The table below collects the calculated effective hole mass, effective electron mass and minimum direct gap of 11 crystals that contain magnesium, obtained with r2SCAN in VASP 6.6.1. Prior to the calculations, PBEsol was used to relax the crystal structures. As for the mean atomic mass, it follows from the formula and involves no calculation.

\begin{tabular}{lrrrrr}
\hline
crystal & structure & hole mass (mₑ) & electron mass (mₑ) & mean atomic mass (u) & minimum direct gap (eV) \\
\hline
MgSiAs2 & Pna2\_1 & 0.331 & 0.398 & 50.6 & 1.96 \\
Mg2Cd4Te3Se3 & P3m1 & 0.338 & 0.147 & 93.2 & 0.97 \\
Mg2ZnCdTe4 & P3m1 & 0.378 & 0.160 & 92.1 & 1.70 \\
Mg2ZnCdSe4 & P3m1 & 0.474 & 0.163 & 67.8 & 1.85 \\
Na2Mg2CS & P4mm & 1.025 & 0.215 & 23.1 & 1.35 \\
NaMgHBr2 & Pmmm & 1.208 & 0.383 & 41.6 & 4.73 \\
Mg4ZnCdO6 & P-3m1 & 1.353 & 0.448 & 30.9 & 2.79 \\
Mg7PbTe2Se6 & Amm2 & 1.958 & 0.597 & 69.1 & 2.29 \\
MgCdSn2O6 & R3 & 2.188 & 0.255 & 47.0 & 2.47 \\
Mg2VBO6 & R3 & 2.622 & 3.175 & 20.6 & 3.36 \\
Mg3AlInO6 & R3m & 3.734 & 0.442 & 28.2 & 2.28 \\
\hline
\end{tabular}

Across the table, the minimum direct gap is largest for NaMgHBr2 (4.73 eV) and smallest for Mg2Cd4Te3Se3 (0.97 eV). Crystals with a larger effective electron mass mostly have a larger minimum direct gap as well. For Mg7PbTe2Se6, the effective electron mass of 0.597 mₑ exceeds the 0.383 mₑ of NaMgHBr2, yet its minimum direct gap is smaller, 2.29 eV against 4.73 eV, contrary to the trend. For the 3 crystals that contain tellurium, the minimum direct gap averages 1.65 eV, whereas the other crystals average 2.60 eV.